The Fermi velocity and density of states near the Fermi level in this table come from LDA calculations in GPAW and cover 11 crystals of space group P-6m2. The crystal structures were relaxed with PBEsol before these calculations.

| crystal | mean Fermi velocity (×10⁵ m/s) | DOS within 0.2 eV of the Fermi level (states/eV per atom) |
|---|---|---|
| Fe2CoPt | 2.402 | 1.203 |
| Be3In | 9.864 | 0.275 |
| Cd3N | 4.737 | 0.552 |
| MnFe3 | 3.309 | 1.199 |
| Ni2BiAs | 5.654 | 0.601 |
| Sn2SbI | 6.333 | 0.171 |
| MnZnTe2 | 2.377 | 0.547 |
| Fe3N | 2.036 | 1.342 |
| Be3Al | 8.963 | 0.279 |
| Co3Ir | 2.588 | 1.344 |
| Fe2CoPd | 2.321 | 1.177 |

Sorting by Fermi velocity puts the crystals roughly, but not exactly, in order of falling density of states near the Fermi level. One case against the trend: for MnFe3 the Fermi velocity is 3.309 ×10⁵ m/s and the density of states near the Fermi level is 1.199 states/eV per atom, for MnZnTe2 the Fermi velocity is 2.377 ×10⁵ m/s and the density of states near the Fermi level is 0.547 states/eV per atom. The higher Fermi velocity here comes with the higher density of states near the Fermi level. With almost equal Fermi velocities, 2.402 ×10⁵ m/s for Fe2CoPt and 2.377 ×10⁵ m/s for MnZnTe2, the two still differ clearly in density of states near the Fermi level: 1.203 states/eV per atom against 0.547 states/eV per atom.